The following table gives the mean nearest-neighbour distance and surface energy for 13 films with (11-20) faces that contain sulfur. These values come from PET-OMAD-S calculations carried out in UPET.

| crystal | crystal structure | film | mean nearest-neighbour distance (Å) | surface energy (J/m²) |
|---|---|---|---|---|
| Hg2SeS(11-20) | P3m1 | 8.5 Å | 2.509 | 0.15 |
| CdS(11-20) | NiAs type | 3.8 Å | 2.607 | 0.20 |
| Sn2SeS(11-20) | R-3m | 4.1 Å | 2.653 | 0.21 |
| InTlS2(11-20) | P6_3/mmc | 3.8 Å | 2.652 | 0.22 |
| SnPbSeS(11-20) | P3m1 | 8.2 Å | 2.694 | 0.31 |
| MgHg4S5(11-20) | R3m | 6.3 Å | 2.455 | 0.33 |
| Zn3CdHgS5(11-20) | R3m | 7.8 Å | 2.327 | 0.33 |
| Zn3SeS2(11-20) | P3m1 | 3.9 Å | 2.265 | 0.37 |
| Zn4SeS3(11-20) | P3m1 | 5.7 Å | 2.282 | 0.44 |
| Ge4SnTe2S3(11-20) | R3m | 6.0 Å | 2.501 | 0.45 |
| NiS(11-20) | NiAs type | 8.5 Å | 2.236 | 0.53 |
| CuSiAsS(11-20) | R3m | 3.8 Å | 2.185 | 0.53 |
| Nb4PC2S(11-20) | P-6m2 | 6.6 Å | 2.222 | 2.29 |

- The largest mean nearest-neighbour distance in the set belongs to SnPbSeS(11-20), at 2.694 Å, while CuSiAsS(11-20) has the smallest mean nearest-neighbour distance, at 2.185 Å.
- Crystals with a larger mean nearest-neighbour distance tend to have a lower surface energy.
- Compared with Hg2SeS(11-20), SnPbSeS(11-20) has a larger mean nearest-neighbour distance (2.694 Å against 2.509 Å) but a higher surface energy (0.31 J/m² against 0.15 J/m²), contrary to the trend.
- NiS(11-20) and Nb4PC2S(11-20) are close in mean nearest-neighbour distance (2.236 Å versus 2.222 Å) but differ clearly in surface energy (0.53 J/m² versus 2.29 J/m²).